# Table of Fermi velocity, lattice parameter a and density for crystals of space group R3m that contain carbon

This table contains 7 crystals of space group R3m that contain carbon with their Fermi velocity, lattice parameter a and density, calculated with PBEsol in the unnamed code.

| crystal | mean Fermi velocity (×10⁵ m/s) | a (Å) | density (g/cm³) |
|---|---|---|---|
| TaPC2 | 2.6 | 3.0394 | 8.50 |
| ZrMoSiC | 3.3 | 3.2153 | 6.64 |
| ZrTaSiC | 4.3 | 3.1870 | 8.82 |
| NbVCN | 4.7 | 3.0308 | 7.21 |
| TiWCO | 6.2 | 2.9855 | 10.42 |
| Hf2InC | 6.2 | 3.2810 | 11.65 |
| HfNbCN | 6.8 | 3.1666 | 10.94 |

Fermi velocity: maximum 6.8 ×10⁵ m/s for HfNbCN, minimum 2.6 ×10⁵ m/s for TaPC2. A higher Fermi velocity mostly goes with a higher density. ZrMoSiC departs from the tendency relative to TaPC2: Fermi velocity 3.3 ×10⁵ m/s against 2.6 ×10⁵ m/s, density 6.64 g/cm³ against 8.50 g/cm³. Its density is thus lower although its Fermi velocity is higher. The data say nothing about whether the crystals can be prepared. Some of them are purely hypothetical.